Below are calculated values of the volume per atom and formation energy for 9 crystals that contain hafnium, obtained with PBEsol in VASP.

| crystal | volume per atom (Å³) | formation energy (eV/atom) |
|---|---|---|
| HfSn3Se8 (I-42m) | 24.94 | -0.426 |
| Zr3Hf5Si8 (Pm) | 16.91 | -0.948 |
| Hf3AlN (Cmcm) | 16.31 | -1.058 |
| HfC (zinc blende) | 15.57 | -0.293 |
| ZrHf2B2C (P3m1) | 13.37 | -0.619 |
| BaHfTiSnO6 (F-43m) | 13.10 | -2.887 |
| Zr3HfTi2N4 (Cm) | 13.09 | -1.509 |
| HfZnCu2O4 (P-3m1) | 12.41 | -1.496 |
| HfTiN2 (Cm) | 10.42 | -1.944 |

Of all the crystals listed, HfC has the highest formation energy (-0.293 eV/atom) and BaHfTiSnO6 the lowest (-2.887 eV/atom). There is a general tendency for the formation energy to be higher where the volume per atom is larger. Zr3Hf5Si8 and HfC run against this tendency. Although the volume per atom of Zr3Hf5Si8 is larger, 16.91 Å³ as against 15.57 Å³, its formation energy (-0.948 eV/atom) is lower than that of HfC (-0.293 eV/atom). Hf3AlN and ZrHf2B2C also go against the tendency: Hf3AlN has the larger volume per atom (16.31 Å³ against 13.37 Å³), yet its formation energy is lower than that of ZrHf2B2C (-1.058 eV/atom against -0.619 eV/atom). The mean formation energy is -2.113 eV/atom among the 3 crystals that contain titanium and -0.807 eV/atom among those that do not. Although the volume per atom is almost identical for BaHfTiSnO6 (13.10 Å³) and Zr3HfTi2N4 (13.09 Å³), the formation energy is -2.887 eV/atom for the former and -1.509 eV/atom for the latter.